Table of density of states near the Fermi level and surface energy for films that contain titanium

Listed below are 10 films that contain titanium with their density of states near the Fermi level and surface energy, all calculated in GPAW with PBE.

```
crystal         crystal structure    film  DOS within 0.2 eV of the Fermi level (states/eV per atom)  surface energy (J/m²)
Ti3CN2(001)                  Immm  13.6 Å                                                       0.40                    2.6
TiVSi4(010)                P2_1/m   7.1 Å                                                       0.55                    1.5
TiAl2(100)                   Cmmm  11.8 Å                                                       0.65                    1.7
TiSb2(101)                 I4/mcm  11.0 Å                                                       0.65                    0.9
TiSi(010)                    Cmmm  12.7 Å                                                       0.68                    1.1
Ti2PBr(11-20)               P-6m2   8.4 Å                                                       0.78                    1.1
ZrTiCoSi2(100)              I-4m2   5.7 Å                                                       0.84                    1.8
TiAl4(100)                   C2/m   3.6 Å                                                       1.05                    1.4
TiMo5(101)                 P4/mmm   6.0 Å                                                       1.17                    3.1
TiMo(100)                    Cmmm   4.8 Å                                                       1.43                    2.4
```

Sorting the table by density of states near the Fermi level leaves the surface energy without a clear pattern. Of the crystals listed, TiMo5(101) has the highest surface energy, at 3.1 J/m², and TiSb2(101) the lowest, at 0.9 J/m².